Calculated elastic constant C11 and Young's modulus of crystals that contain arsenic

For 8 crystals that contain arsenic, the elastic constant C11 and Young's modulus come from calculations with r2SCAN in VASP. The table collects them.

```
crystal           C11 (GPa)  Young's modulus (GPa)
CdAs2O6 (P-31m)         353                  183.8
AlTlAsP (P3m1)          112                   85.0
SrCd2As2 (P-3m1)        106                   79.7
Al3BiSbAs (P3m1)        105                   82.5
InAs (Pa-3)              97                   78.7
In2BAsP2 (P3m1)          84                   55.4
In2BiAs (P-4m2)          77                   53.8
CdPbAs2 (I-42d)          66                   54.9
```

The highest elastic constant C11 belongs to CdAs2O6, at 353 GPa. The lowest belongs to CdPbAs2, at 66 GPa. The elastic constant C11 and the Young's modulus tend to rise together. A higher elastic constant C11 usually comes with a higher Young's modulus. An exception to the trend: SrCd2As2 has a higher elastic constant C11 than Al3BiSbAs (106 GPa against 105 GPa), but a lower Young's modulus (79.7 GPa against 82.5 GPa). Of the crystals in the table, 3 contain cadmium. They average 175 GPa in elastic constant C11. The remaining crystals average 95 GPa.